For 6 crystals that contain chlorine, the effective hole mass, effective electron mass and band gap were computed at the PBEsol level in PySCF and are listed here. The mean atomic mass was not a result of the calculations. It follows from the formula.

| crystal | hole mass (mₑ) | electron mass (mₑ) | mean atomic mass (u) | band gap (eV) |
|---|---|---|---|---|
| K6ICl5 (Cmmm) | 1.408 | 0.4 | 44.89 | 4.471 |
| LiCl (rock salt) | 1.094 | 0.4 | 21.20 | 6.252 |
| Cd4P6ICl (C2) | 0.507 | 0.3 | 66.49 | 1.085 |
| Tl2BrCl (Fd-3m) | 0.362 | 0.3 | 131.03 | 1.857 |
| Cs2Au2Br3Cl3 (Fmm2) | 0.118 | 0.1 | 100.58 | 0.389 |
| CsSnBrCl2 (P4/mmm) | 0.047 | 0.1 | 80.48 | 0.332 |

The band gap was largest for LiCl (6.252 eV) and smallest for CsSnBrCl2 (0.332 eV). In most cases, the crystals with the larger band gap also showed the larger effective electron mass. Averaged over the 3 crystals that contain bromine, the band gap was 0.859 eV. For the remaining crystals the mean was 3.936 eV.

With PBEsol, calculated band gaps usually come out smaller than measured values. It was not shown by these calculations that all the crystals can be made. Some of them are only on paper.